# Comparing bulk modulus and cohesive energy in crystals of two elements

This table collects calculated values for 18 crystals of two elements. The properties shown are bulk modulus and cohesive energy, and every value comes from r2SCAN calculations in the unnamed code.

| crystal | structure | bulk modulus (GPa) | cohesive energy (eV/atom) |
|---|---|---|---|
| SiS2 | Ibam | 6 | 4.3 |
| NiO2 | R-3m | 10 | 4.3 |
| BeF2 | P3_121 | 24 | 5.4 |
| BiTe | R-3m | 45 | 2.3 |
| GaSb | Immm | 59 | 2.6 |
| Ge3Si | I4/mmm | 62 | 3.4 |
| ZnSe | F-43m | 65 | 2.9 |
| CdS | Fm-3m | 82 | 2.7 |
| LuSi | Cmcm | 101 | 5.3 |
| ScAu | CsCl type | 116 | 4.6 |
| BSi | P6_3mc | 124 | 5.0 |
| Zr2Si | I4/mcm | 131 | 6.2 |
| ScPd3 | Pm-3m | 159 | 5.0 |
| AlB2 | AlB2 type | 187 | 5.4 |
| WP2 | C2/m | 196 | 5.3 |
| WP2 | Cmc2_1 | 197 | 5.3 |
| Ta2H | C222 | 213 | 6.3 |
| WB | Cmcm | 360 | 7.4 |

As a rule, crystals with a higher bulk modulus also have a higher cohesive energy, though the rule does not hold in every case. We can see an exception when we compare ScAu with BeF2. ScAu has the higher bulk modulus (116 GPa against 24 GPa), and yet its cohesive energy of 4.6 eV/atom is lower than the 5.4 eV/atom of BeF2. If we pick out the 3 crystals that contain tungsten, their mean cohesive energy comes to 6.0 eV/atom. The others have a mean cohesive energy of 4.4 eV/atom.